For 12 zinc-doped crystals, the change in volume per atom, maximum gap near the Fermi level and distance to the site's neighbours were calculated with PBEsol, using VASP. The results are collected in the table that follows.

| crystal | crystal structure | defect | change in volume (%) | max. gap near the Fermi level (eV) | mean distance to neighbours (Å) |
|---|---|---|---|---|---|
| LiH | R-3m | Zn-doped, −2.4% biaxial strain in the (111) plane, cell of 54 atoms | -0.09 | 2.562 | 1.8540 |
| ScInCu2O4 | P2/m | Zn-doped, cell of 32 atoms | 0.67 | 1.061 | 1.9297 |
| AlN | wurtzite | Zn-doped, cell of 48 atoms | 0.60 | 3.744 | 2.0051 |
| LiAg3O2 | Ibam | Zn-doped, cell of 24 atoms | 2.41 | 0.368 | 2.0093 |
| Cs3P2Cl9 | P-3m1 | Zn-doped, cell of 28 atoms | 0.71 | 2.124 | 2.1753 |
| GaB4P5 | Cm | Zn-doped, cell of 30 atoms | 3.25 | 0.367 | 2.2200 |
| AlP | I-4m2 | Zn-doped, −2% biaxial strain in the (001) plane, cell of 32 atoms | -0.07 | 1.227 | 2.3373 |
| Ga2CuAsS2 | I-4m2 | Zn-doped, cell of 30 atoms | -0.17 | 0.216 | 2.3702 |
| AlInAsP | Pmm2 | Zn-doped, cell of 24 atoms | -0.31 | 0.715 | 2.3922 |
| GaAl3As4 | P-43m | Zn-doped, cell of 32 atoms | -0.20 | 1.212 | 2.4401 |
| Cs2InAgCl6 | Fm-3m | Zn-doped, cell of 40 atoms | -1.86 | 0.847 | 2.5013 |
| Al2GaSb3 | P3m1 | Zn-doped, cell of 36 atoms | -0.31 | 0.374 | 2.6178 |

Where the change in volume per atom is larger, the distance to the site's neighbours is generally smaller. One departure from the rule concerns Zn-doped GaB4P5 and Zn-doped LiH. Although Zn-doped GaB4P5 has the larger change in volume per atom (3.25 %, compared with -0.09 %), its distance to the site's neighbours of 2.2200 Å is larger than the 1.8540 Å of Zn-doped LiH. The distance to the site's neighbours ranges from 1.8540 Å for Zn-doped LiH to 2.6178 Å for Zn-doped Al2GaSb3.